## Computed distance to the site's neighbours, maximum gap near the Fermi level and change in volume per atom across point defects in crystals that contain thallium

The table lists the distance to the site's neighbours, maximum gap near the Fermi level and change in volume per atom of 18 point defects in crystals that contain thallium, calculated with PBEsol in VASP 6.6.1.

| crystal | crystal structure | defect | mean distance to neighbours (Å) | max. gap near the Fermi level (eV) | change in volume (%) |
|---|---|---|---|---|---|
| VTlO3 | Pbcm | P-doped, cell of 40 atoms | 2.232 | 0.9 | 2.00 |
| VTl3Se4 | I-43m | I-doped, cell of 32 atoms | 2.575 | 1.3 | 1.84 |
| ScTlMo2O8 | P-3m1 | 4.17% P | 2.298 | 1.8 | 1.15 |
| InTlSe2 | I4/mcm | 12.5% Zn | 3.360 | 0.8 | 0.71 |
| Tl3AsS3 | R3m | Sn-doped, +1.6% biaxial strain in the (0001) plane, cell of 28 atoms | 2.455 | 0.5 | 0.46 |
| TlBS3 | P2_1/c | 12.5% Si | 3.102 | 1.0 | 0.45 |
| YTlS2 | R-3m | 25% Sn | 2.699 | 0.5 | -0.25 |
| TlCl | Cmcm | 25% Pb, −0.5% biaxial strain in the (100) plane | 3.329 | 1.0 | -0.35 |
| NbTl3Se2S2 | Fmm2 | 12.5% P, −2.4% biaxial strain in the (001) plane | 2.381 | 1.1 | -1.09 |
| Tl2SiF6 | Fm-3m | Hg-doped, cell of 36 atoms | 2.946 | 3.1 | -1.44 |
| NaCa2TlI6 | Amm2 | Cl-doped, cell of 30 atoms | 3.016 | 3.2 | -1.61 |
| RbTlO | P4/nmm | N-doped, cell of 24 atoms | 2.031 | 0.4 | -1.77 |
| ScTlS2 | P6_3/mmc | N-doped, cell of 32 atoms | 2.068 | 0.8 | -2.27 |
| TlBiSeS | R3m | Pt-doped, cell of 28 atoms | 2.734 | 0.2 | -2.30 |
| VTl3S4 | I-43m | N-doped, cell of 32 atoms | 1.653 | 1.5 | -2.64 |
| TlBiSe2 | R-3m | Mg-doped, cell of 28 atoms | 2.809 | 0.3 | -3.11 |
| TlBiTeSe | R3m | As-doped, cell of 28 atoms | 3.056 | 0.3 | -3.12 |
| TlPbI3 | Cmcm | 8.33% Se | 2.931 | 1.9 | -3.35 |

The largest maximum gap near the Fermi level in the table belongs to Cl-doped NaCa2TlI6 (3.2 eV), the smallest to Pt-doped TlBiSeS (0.2 eV). In this table, maximum gap near the Fermi level and change in volume per atom show no clear relation. A mean maximum gap near the Fermi level of 0.3 eV holds for the 3 crystals that contain bismuth, and a mean of 1.3 eV for all others.